## Data on films with (100) faces: mean nearest-neighbour distance, ionisation energy, electron affinity and surface energy

Calculated with r2SCAN in the unnamed code, the mean nearest-neighbour distance, ionisation energy, electron affinity and surface energy of 9 films with (100) faces are set out below.

| crystal | crystal structure | film | mean nearest-neighbour distance (Å) | ionisation energy (eV) | electron affinity (eV) | surface energy (J/m²) |
|---|---|---|---|---|---|---|
| GeO2(100) | rutile | 4.4 Å | 1.81 | 9.01 | 5.640 | 1.14 |
| MgBi2O6(100) | P4_2/mnm | 9.7 Å | 2.05 | 8.17 | 7.195 | 1.14 |
| ZrO2(100) | P2_1/c | 15.2 Å | 2.06 | 7.54 | 3.566 | 1.72 |
| VSbO4(100) | I-4m2 | 3.9 Å | 1.79 | 7.03 | 4.356 | 0.03 |
| CdAg2SiS4(100) | I-42m | 8.3 Å | 2.24 | 5.98 | 5.474 | 0.81 |
| AlGa2N3(100) | Imm2 | 7.9 Å | 1.86 | 5.79 | 3.597 | 2.20 |
| BaZrO3(100) | I4/mcm | 6.0 Å | 2.12 | 4.95 | 0.872 | 1.12 |
| ThSeO(100) | P4/nmm | 8.0 Å | 2.53 | 4.84 | 2.678 | 1.06 |
| Ba2Sr2P2O(100) | I4/mmm | 4.8 Å | 2.78 | 2.29 | 1.350 | 0.60 |

The highest ionisation energy in the table belongs to GeO2(100), at 9.01 eV, and the lowest to Ba2Sr2P2O(100), at 2.29 eV. Crystals with a higher ionisation energy tend to have a larger electron affinity as well. One departure from the tendency involves ZrO2(100) and CdAg2SiS4(100). Although ZrO2(100) has the higher ionisation energy of the two, at 7.54 eV against 5.98 eV, its electron affinity of 3.566 eV is smaller than the 5.474 eV of CdAg2SiS4(100).